## Data for films that contain antimony: calculated minimum direct gap and ionisation energy

This table collects calculated minimum direct gap and ionisation energy for 8 films that contain antimony. The method throughout is SCAN, and the program is VASP 6.6.1. The crystal structures were relaxed beforehand with PBEsol, a different method from the one used for the values here.

| crystal | crystal structure | film | minimum direct gap (eV) | ionisation energy (eV) |
|---|---|---|---|---|
| Al2In3SbP4(010) | Cm | 4.1 Å | 1.91 | 5.7 |
| Ca2SbBr(11-20) | P-6m2 | 7.9 Å | 1.65 | 4.0 |
| Al2Ga3Sb4As(010) | Cm | 4.3 Å | 1.55 | 5.1 |
| NaSbTeSe(11-20) | R3m | 8.4 Å | 1.33 | 4.6 |
| AlGaInSb3(11-20) | P3m1 | 8.9 Å | 1.16 | 4.8 |
| Bi3SbTe3Se3(010) | Cm | 8.5 Å | 1.03 | 5.0 |
| GaSb(110) | zinc blende | 8.6 Å | 1.02 | 4.6 |
| Ga3Sb2As(100) | I-4m2 | 4.2 Å | 0.84 | 4.9 |

The minimum direct gap ranges from 0.84 eV for Ga3Sb2As(100) to 1.91 eV for Al2In3SbP4(010). In this table the minimum direct gap and the ionisation energy show no clear relation to each other.